Each row of the table is one of 17 point defects in crystals that contain selenium. The columns give the maximum shift of a host atom and defect formation energy. All entries were obtained with PBE+D3(BJ) in VASP.

| crystal | crystal structure | defect | max. shift of a host atom (Å) | defect formation energy (eV) |
|---|---|---|---|---|
| Pt3TeSe5 | P3m1 | Pt vacancy (site 2 of 3), cell of 35 atoms | 0.17 | 2.15 |
| ZrHf2Se3S3 | P3m1 | Se interstitial, cell of 37 atoms | 1.23 | 1.75 |
| ZrHf3Se8 | P-3m1 | Hf vacancy (site 2 of 2), cell of 35 atoms | 0.14 | 7.27 |
| Sn4Se3S5 | P3m1 | Sn-on-Se antisite (site 3 of 3), cell of 36 atoms | 0.64 | 0.90 |
| Pt2Sn2SeS7 | P3m1 | Sn vacancy (next to 6 S), cell of 35 atoms | 0.57 | 5.37 |
| ZrHfSe4 | P-3m1 | Cu interstitial, cell of 25 atoms | 0.03 | 0.27 |
| BiSb3Te3Se3 | R3m | Se interstitial, cell of 31 atoms | 0.92 | 1.45 |
| TiMoSe4 | P-6m2 | Ti vacancy, cell of 23 atoms | 0.05 | 4.69 |
| Sb4Te5Se | R-3m | Sb interstitial, cell of 31 atoms | 0.37 | 2.32 |
| BiSb3Te5Se | R3m | Sb-on-Te antisite (site 2 of 5), cell of 30 atoms | 0.12 | 0.65 |
| Sb2TeSe2 | R-3m | H interstitial, +1% biaxial strain in the (0001) plane, cell of 36 atoms | 0.26 | 0.95 |
| HfTiSe2S2 | P-3m1 | Ti interstitial, cell of 25 atoms | 0.10 | -2.39 |
| ZrSnSe4 | P-3m1 | Sn-on-Zr antisite, cell of 24 atoms | 0.05 | 3.40 |
| Hf2TeSe2S | P3m1 | Te vacancy, +1.2% biaxial strain in the (0001) plane, cell of 23 atoms | 0.04 | 3.13 |
| Sb2Te2Se | P1 | Te-on-Se antisite (3-fold site), cell of 30 atoms | 0.06 | 0.24 |
| TaWSe2S2 | P3m1 | F interstitial, cell of 25 atoms | 0.12 | -0.67 |
| Ga4TeSeS2 | P3m1 | Ga vacancy (site 2 of 4), cell of 31 atoms | 0.43 | 2.67 |

The defect formation energy and the maximum shift of a host atom show no clear relation in this table. No crystal in the table exceeds the maximum shift of a host atom of the Se interstitial in ZrHf2Se3S3, which is 1.23 Å. None falls below that of the Cu interstitial in ZrHfSe4, which is 0.03 Å.

Each defect is neutral. Its energy counts exchanged atoms against the pure elements.